### Crystals that contain niobium: longitudinal speed of sound, elastic constant C11 and elastic constant C44

Listed: longitudinal speed of sound, elastic constant C11 and elastic constant C44 of 13 crystals that contain niobium, computed with PBEsol in Quantum ESPRESSO.

| crystal | structure | longitudinal speed of sound (km/s) | C11 (GPa) | C44 (GPa) |
|---|---|---|---|---|
| NbC | WC type | 7.462 | 478 | 46 |
| LiNbO3 | P6_3 | 7.263 | 262 | 96 |
| Ba2NbAlO6 | Fm-3m | 6.933 | 272 | 129 |
| NbRhPb | half-Heusler | 4.577 | 236 | 53 |
| Li2TaNbO6 | R-3 | 6.817 | 270 | 111 |
| Li2NbBiO6 | R-3 | 6.131 | 227 | 90 |
| Nb2PbO6 | P-31m | 5.012 | 232 | 38 |
| HfNb3CN3 | Pm-3m | 7.480 | 671 | 127 |
| NbP | WC type | 7.382 | 280 | 199 |
| Zr2TiNbN4 | P4/mmm | 8.426 | 603 | 133 |
| NbAu3Te3Se | R3m | 2.620 | 55 | 19 |
| NbMo3 | P4/mmm | 6.369 | 398 | 91 |
| NbNi2Rh | P4/mmm | 6.343 | 376 | 150 |

A tendency is seen: as the elastic constant C11 rises, the longitudinal speed of sound mostly rises with it. The trend is not followed by NbNi2Rh and LiNbO3. The elastic constant C11 of NbNi2Rh is higher (376 GPa, against 262 GPa for LiNbO3), while the longitudinal speed of sound of NbNi2Rh, at 6.343 km/s, is lower than the 7.263 km/s of LiNbO3. The highest longitudinal speed of sound is found for Zr2TiNbN4 (8.426 km/s), the lowest for NbAu3Te3Se (2.620 km/s).